For 10 crystals that contain tin, the density and volume per atom below were calculated with PBE in SIESTA 5.4.2. The mean atomic mass is not a calculated result. It follows from the formula.

```json
[
  {"crystal": "Ni4CuAgSn2", "structure": "Pm", "density (g/cm³)": 9.3, "mean atomic mass (u)": 80.45, "volume per atom (Å³)": 14.34},
  {"crystal": "MnNi2Sn", "structure": "Heusler", "density (g/cm³)": 8.7, "mean atomic mass (u)": 72.76, "volume per atom (Å³)": 13.92},
  {"crystal": "Ti2SnO6", "structure": "C222", "density (g/cm³)": 2.7, "mean atomic mass (u)": 34.49, "volume per atom (Å³)": 21.09},
  {"crystal": "Li2Au3Sn", "structure": "C2/m", "density (g/cm³)": 11.1, "mean atomic mass (u)": 120.58, "volume per atom (Å³)": 18.02},
  {"crystal": "NiAu2Sn3", "structure": "R-3c", "density (g/cm³)": 10.4, "mean atomic mass (u)": 134.79, "volume per atom (Å³)": 21.58},
  {"crystal": "Cu4Au3PdSn4", "structure": "Amm2", "density (g/cm³)": 10.8, "mean atomic mass (u)": 118.86, "volume per atom (Å³)": 18.33},
  {"crystal": "Zn2SnO4", "structure": "spinel", "density (g/cm³)": 6.1, "mean atomic mass (u)": 44.78, "volume per atom (Å³)": 12.11},
  {"crystal": "Pd3Sn", "structure": "Cu3Au type", "density (g/cm³)": 11.0, "mean atomic mass (u)": 109.49, "volume per atom (Å³)": 16.58},
  {"crystal": "LiMgPtSn", "structure": "F-43m", "density (g/cm³)": 8.3, "mean atomic mass (u)": 86.26, "volume per atom (Å³)": 17.32},
  {"crystal": "Ba2ZrHf3Sn2O12", "structure": "Cm", "density (g/cm³)": 7.4, "mean atomic mass (u)": 66.54, "volume per atom (Å³)": 14.83}
]
```

Where the mean atomic mass is higher, the density tends to be higher as well. An exception: NiAu2Sn3 has a higher mean atomic mass than Pd3Sn (134.79 u against 109.49 u), and still its density of 10.4 g/cm³ is lower than that of Pd3Sn, 11.0 g/cm³. Density is mean atomic mass over volume per atom. The atoms of NiAu2Sn3 are heavier than those of Pd3Sn, but its volume per atom, 21.58 Å³ against 16.58 Å³, is larger by more, so NiAu2Sn3 is the less dense. The mean density is 5.4 g/cm³ among the 3 crystals that contain oxygen and 9.9 g/cm³ among the rest. Li2Au3Sn has the highest density in the table, 11.1 g/cm³. Ti2SnO6 has the lowest density, 2.7 g/cm³. As a rule, PBE volumes are slightly above measured ones, so PBE densities are slightly below. Whether all these crystals can be made is not shown by such calculations, and some of them exist only on paper.